This table covers 9 crystals of space group P4/mmm. Its columns hold the maximum atomic spin moment and density of states at the Fermi level, which we obtain from PBE calculations in the unnamed code.

\begin{tabular}{lrr}
\hline
crystal & max. spin moment of an atom (μB) & DOS at the Fermi level (states/eV per atom) \\
\hline
Ba2HfMnO6 & 2.5 & 0.12 \\
Ba2ZrMnO6 & 2.5 & 0.12 \\
Ba2MnSnO6 & 2.5 & 0.15 \\
Sr2ZrVO6 & 0.7 & 0.26 \\
KYCr2O6 & 1.6 & 0.36 \\
FeCoPt2 & 3.1 & 0.76 \\
FeCoNi2 & 2.8 & 0.76 \\
FeCoPd2 & 3.1 & 0.80 \\
Fe5Co2Pd3 & 3.1 & 0.81 \\
\hline
\end{tabular}

Going down the group in FeCoNi2 0.76 states/eV per atom, FeCoPd2 0.80 states/eV per atom, FeCoPt2 0.76 states/eV per atom, the density of states at the Fermi level does not change in one direction. Crystals with a larger maximum atomic spin moment mostly have a higher density of states at the Fermi level as well. The tendency fails for Ba2HfMnO6 against Sr2ZrVO6: the maximum atomic spin moment of Ba2HfMnO6 is larger (2.5 μB versus 0.7 μB), and still its density of states at the Fermi level is lower (0.12 states/eV per atom versus 0.26 states/eV per atom). The trend fails for Ba2ZrMnO6 and KYCr2O6 too. Here Ba2ZrMnO6 carries the larger maximum atomic spin moment (2.5 μB against 1.6 μB), while the density of states at the Fermi level of Ba2ZrMnO6, 0.12 states/eV per atom, is lower than the 0.36 states/eV per atom of KYCr2O6.